Using PBE as implemented in VASP, the mean nearest-neighbour distance and work function were calculated for 11 films with (100) faces. The results are shown below.

| crystal | crystal structure | film | mean nearest-neighbour distance (Å) | work function (eV) |
|---|---|---|---|---|
| NiSi(100) | Pnma | 7.7 Å | 2.2844 | 4.8 |
| CoNi2Si6(100) | Immm | 5.7 Å | 2.3178 | 4.9 |
| CuSe2(100) | Pnnm | 5.1 Å | 2.3800 | 5.1 |
| Ti2Ni2SiGe(100) | Pmn2_1 | 3.7 Å | 2.3826 | 4.4 |
| Pd2SiGe(100) | Pmn2_1 | 7.0 Å | 2.4337 | 4.5 |
| BaNiCuAs2(100) | I-4m2 | 6.3 Å | 2.5469 | 3.6 |
| ZrSi(100) | Pnma | 7.0 Å | 2.5684 | 2.7 |
| NbMo(100) | Cmmm | 8.1 Å | 2.6831 | 3.7 |
| In3Ag5Au2(100) | – | 12 Å, Au at the surface | 2.8376 | 4.4 |
| Y3Al2(100) | P4_2/mnm | 8.2 Å | 2.9853 | 3.3 |
| In3BiSb2(100) | – | 7 Å, Sb at the surface | 3.1319 | 4.1 |

Looking down the mean nearest-neighbour distance column, the largest value belongs to In3BiSb2(100) (3.1319 Å) and the smallest to NiSi(100) (2.2844 Å). Here the mean nearest-neighbour distance and the work function tend to move in opposite directions. A case that runs against it is In3BiSb2(100), whose mean nearest-neighbour distance of 3.1319 Å exceeds the 2.5684 Å of ZrSi(100), while its work function of 4.1 eV is larger than the value for ZrSi(100), 2.7 eV.